# Table of minimum optical phonon frequency, density and maximum zone-centre phonon frequency without LO shift for crystals that contain sulfur

PET-OMAD-S calculations in UPET 0.3.1 supplied the minimum optical phonon frequency, density and maximum zone-centre phonon frequency without LO shift of the 13 crystals that contain sulfur in the following table.

| crystal | structure | min. optical phonon at Γ (cm⁻¹) | density (g/cm³) | max. phonon at Γ, no LO shift (cm⁻¹) |
|---|---|---|---|---|
| CuS2 | Pa-3 | 101.61 | 4.57 | 511 |
| GeSnS4 | I-4 | 76.48 | 3.46 | 382 |
| RbInS2 | I-42d | 46.74 | 3.70 | 338 |
| ZnCd3S4 | P-4m2 | 45.88 | 4.74 | 300 |
| ScSbTe2S | Cm | 44.51 | 5.45 | 274 |
| In2CuAsS2 | I-4m2 | 40.18 | 5.18 | 298 |
| ZnHgTeS | R3m | 29.84 | 6.66 | 288 |
| Zn5CdTe3S3 | P3m1 | 23.57 | 5.22 | 320 |
| MgCdSn2PbS5 | I4mm | −32.70 | 5.54 | 314 |
| VGaS2 | R-3m | −38.81 | 4.52 | 456 |
| Ge4SeS3 | R-3m | −88.27 | 4.93 | 249 |
| Sn4TeSeS2 | Cmmm | −88.97 | 5.89 | 174 |
| CdPbTeS | Pmm2 | −98.55 | 7.45 | 120 |

CuS2 shows the highest maximum zone-centre phonon frequency without LO shift in the table (511 cm⁻¹), CdPbTeS the lowest (120 cm⁻¹). The maximum zone-centre phonon frequency without LO shift and the density broadly run against each other: crystals whose maximum zone-centre phonon frequency without LO shift is higher mostly have a lower density. A departure from this is found for MgCdSn2PbS5 and Ge4SeS3. Although the maximum zone-centre phonon frequency without LO shift of MgCdSn2PbS5 is higher (314 cm⁻¹ versus 249 cm⁻¹), its density is higher (5.54 g/cm³ versus 4.93 g/cm³). For the 5 crystals that contain tellurium, the mean maximum zone-centre phonon frequency without LO shift comes to 235 cm⁻¹. The remaining crystals average 356 cm⁻¹.

Where the table gives a negative phonon frequency, this is taken to be an imaginary one, signifying that the structure cannot be regarded as stable in this form. Calculations such as these leave open whether all of the crystals can be produced. Some exist only on paper.